## Effective hole mass, band gap and volume per atom of crystals of space group P2_13

Below are 8 crystals of space group P2_13. Their effective hole mass, band gap and volume per atom were calculated with PBEsol. The program was VASP.

```
crystal   hole mass (mₑ)  band gap (eV)  volume per atom (Å³)
PtAsN              0.402            0.8                13.234
CoAsS              0.472            0.8                13.850
Hg3PBrO4           2.748            2.2                16.488
TiSO               0.639            1.3                12.930
NaO3F              5.141            2.7                11.965
CoSbS              0.481            0.5                15.879
PtSnS              0.330            0.7                19.017
Hg3PIO4            2.091            1.8                17.256
```

- Crystals with a larger band gap mostly have a larger effective hole mass as well.
- Not every pair follows the trend. For PtAsN, the band gap is 0.8 eV and the effective hole mass is 0.402 mₑ. For CoSbS, they are 0.5 eV and 0.481 mₑ. So PtAsN has the larger band gap but the smaller effective hole mass.
- Group the crystals by whether they contain oxygen. There are 4 that do, with a mean band gap of 2.0 eV. The others have a mean band gap of 0.7 eV.